## Results for films that contain cadmium: electron affinity and surface energy

In this experiment the electron affinity and surface energy of 11 films that contain cadmium were computed with PBEsol, and Quantum ESPRESSO was used for all runs. The table collects the results.

```
crystal             crystal structure    film  electron affinity (eV)  surface energy (J/m²)
CdSe(110)                 zinc blende  12.9 Å                    4.58                  0.337
MgZn2CdO4(11-20)                 P3m1   6.6 Å                    4.48                  0.956
Zn3CdHgS5(11-20)                  R3m   7.8 Å                    4.26                  0.345
Cd2Hg2Te3Se(11-20)               P3m1   6.8 Å                    4.08                  0.194
Zn3Cd2SeS4(11-20)                 R3m   5.9 Å                    3.93                  0.453
MgZn3CdSe5(11-20)                 R3m   8.2 Å                    3.92                  0.358
CdTe(11-20)                  wurtzite  11.5 Å                    3.88                  0.239
MgCd3Te2S2(11-20)                 R3m   4.3 Å                    3.56                  0.259
Zn4CdSe5(100)                   I-4m2   4.0 Å                    3.52                  0.325
Mg4CdS5(100)                    I-4m2   6.0 Å                    3.42                  0.618
SrCd2As2(10-11)                 P-3m1   3.4 Å                    3.20                  0.528
```

Of all crystals in the table, MgZn2CdO4(11-20) has the highest surface energy, at 0.956 J/m², and Cd2Hg2Te3Se(11-20) the lowest, at 0.194 J/m². Between the surface energy and the electron affinity, no consistent trend can be seen here.